Calculated minimum direct gap and effective electron mass of crystals that contain tin

The following table gives the minimum direct gap and effective electron mass of 7 crystals that contain tin, as calculated in CP2K with PBEsol. All calculations used structures that had been relaxed beforehand with r2SCAN. Unlike the other columns, the mean atomic mass comes from the formula alone, not from the calculations.

\begin{tabular}{lrrrr}
\hline
crystal & structure & minimum direct gap (eV) & mean atomic mass (u) & electron mass (mₑ) \\
\hline
HfSnO4 & R-3m & 2.8 & 60.2 & 0.34 \\
K2SnPbO4 & P-6m2 & 1.2 & 58.5 & 0.57 \\
ZrHfSn2O8 & Pm & 2.9 & 52.9 & 0.47 \\
Li2WSnO6 & R3 & 3.1 & 41.2 & 0.79 \\
GaSnBO4 & Pnma & 3.1 & 37.6 & 0.68 \\
Zn2SiSnO6 & P2\_1/c & 2.1 & 37.4 & 0.23 \\
SnC3O8 & C2 & 3.0 & 23.6 & 0.69 \\
\hline
\end{tabular}

The effective electron mass and the minimum direct gap mostly move in the same direction. A crystal with a larger effective electron mass usually also has a larger minimum direct gap. One exception: K2SnPbO4 has a larger effective electron mass than HfSnO4 (0.57 mₑ against 0.34 mₑ), while the minimum direct gap of K2SnPbO4 is smaller (1.2 eV against 2.8 eV).